Crystals that contain scandium: effective electron mass and band gap

For 6 crystals that contain scandium, I calculated the effective electron mass and band gap with PBE, using GPAW 26.7.0. The values are collected below. These values refer to structures relaxed beforehand with PBEsol. Note that the mean atomic mass column comes from the chemical formula, not from the calculations.

\begin{tabular}{lrrr}
\hline
crystal & electron mass (mₑ) & mean atomic mass (u) & band gap (eV) \\
\hline
ScPb2BiO6 (Fm-3m) & 0.4 & 76.4 & 2.1 \\
ScAlIn2O6 (R3) & 0.3 & 39.8 & 2.8 \\
ScInO3 (P6\_3/mmc) & 0.3 & 41.6 & 2.4 \\
MgSc2In2CdO8 (Pm) & 0.4 & 41.7 & 1.7 \\
Sc2AlGaO6 (P-6m2) & 0.6 & 28.3 & 3.2 \\
ScInO3 (R3c) & 0.4 & 41.6 & 2.9 \\
\hline
\end{tabular}

As a rule, though not without exceptions, a larger band gap goes together with a lower mean atomic mass in this table. This does not hold for ScPb2BiO6 and MgSc2In2CdO8. Although the band gap of ScPb2BiO6 is larger (2.1 eV compared with 1.7 eV), its mean atomic mass is higher (76.4 u compared with 41.7 u). The largest band gap in the table belongs to Sc2AlGaO6 (3.2 eV), and the smallest to MgSc2In2CdO8 (1.7 eV).